Calculated shortest interatomic distance and density of crystals of three elements

Calculations with PBEsol in the unnamed code yielded the shortest interatomic distance and density of 13 crystals of three elements, which are listed below.

| crystal | shortest distance (Å) | density (g/cm³) |
|---|---|---|
| Mg2VN3 (Cmc2_1) | 1.765 | 3.3 |
| CaSnS3 (cubic perovskite) | 2.473 | 3.5 |
| Rb2SnBr6 (Fm-3m) | 2.616 | 4.2 |
| CaMnO3 (cubic perovskite) | 1.859 | 4.6 |
| MgRuO3 (cubic perovskite) | 1.918 | 5.1 |
| RbHgI3 (cubic perovskite) | 2.951 | 5.4 |
| Cu3SbSe4 (I-42m) | 2.373 | 5.9 |
| BaTiO3 (P4mm) | 1.840 | 6.1 |
| SrMoO3 (cubic perovskite) | 1.975 | 6.2 |
| InMo3Se3 (P6_3/m) | 2.593 | 7.1 |
| LaNiO3 (R-3c) | 1.916 | 7.5 |
| Ag5Pb2O6 (P-31m) | 2.099 | 9.0 |
| Ta2GaC (P6_3/mmc) | 2.164 | 13.2 |

The largest shortest interatomic distance in the table is that of RbHgI3, at 2.951 Å, whereas Mg2VN3, at 1.765 Å, has the smallest. In the present data, the shortest interatomic distance gives no reliable indication of the density. Averaged over the 6 crystals that contain oxygen, the shortest interatomic distance is 1.935 Å, and over the others 2.419 Å.